**Table of in-plane Young's modulus and mean nearest-neighbour distance for single layers that contain oxygen**

Below you'll find 9 single layers that contain oxygen with their in-plane Young's modulus and mean nearest-neighbour distance. These are calculated values. The method was PET-OMAD-S, run in UPET.

| crystal | in-plane Young's modulus (N/m) | mean nearest-neighbour distance (Å) |
|---|---|---|
| Cu2SO4 | 35.10 | 1.5898 |
| Au2SO4 | 32.16 | 1.6487 |
| MgTiO3 | 101.27 | 1.9082 |
| CuO | 149.81 | 1.9208 |
| TiGeO3 | 115.58 | 1.9439 |
| PtO2 | 129.79 | 2.0261 |
| WO2 | 242.35 | 2.0347 |
| HfO2 | 156.06 | 2.0888 |
| SnO2 | 119.85 | 2.1019 |

Crystals with a larger mean nearest-neighbour distance mostly have a higher in-plane Young's modulus as well. It is a tendency, not a strict rule. Compare SnO2 with CuO. SnO2 has the larger mean nearest-neighbour distance of the two, 2.1019 Å against 1.9208 Å. Its in-plane Young's modulus is still lower, 119.85 N/m against 149.81 N/m.

Similar mean nearest-neighbour distance doesn't mean similar in-plane Young's modulus here. PtO2 and WO2 have 2.0261 Å and 2.0347 Å for the first, and 129.79 N/m and 242.35 N/m for the second. WO2 has the highest in-plane Young's modulus in the table, at 242.35 N/m. Au2SO4 has the lowest, at 32.16 N/m.